Here we look at 9 crystals that contain boron. Their band gap and effective electron mass, as listed below, are results of calculations with HSE06, performed in VASP. These calculations start from crystal structures that had been relaxed with r2SCAN+rVV10. We should point out that the mean atomic mass is simply obtained from the formula and was not calculated.

```
crystal         mean atomic mass (u)  band gap (eV)  electron mass (mₑ)
BN (P-6m2)                     12.41          5.680                 0.7
GaB5N6 (P-62m)                 17.32          4.755                 0.9
GaB2N3 (Amm2)                  22.23          4.480                 0.5
GaBN2 (Amm2)                   27.14          3.917                 0.5
Ga2BN3 (Amm2)                  32.05          3.698                 0.4
Ga5BN6 (P-62m)                 36.96          3.090                 0.3
B4PN3 (Imm2)                   14.53          2.262                 0.4
BP (P6_3/mmc)                  20.89          1.192                 0.4
B4P3N (Imm2)                   18.77          0.862                 0.4
```

When we compare effective electron mass and band gap, we find that the two tend to rise together: a larger effective electron mass mostly goes with a larger band gap. The trend does not hold for B4P3N and Ga5BN6. Although the effective electron mass of B4P3N is larger (0.4 mₑ compared with 0.3 mₑ), its band gap of 0.862 eV is smaller than the 3.090 eV of Ga5BN6. The 3 crystals that contain phosphorus have a mean band gap of 1.439 eV, while the others have a mean of 4.270 eV.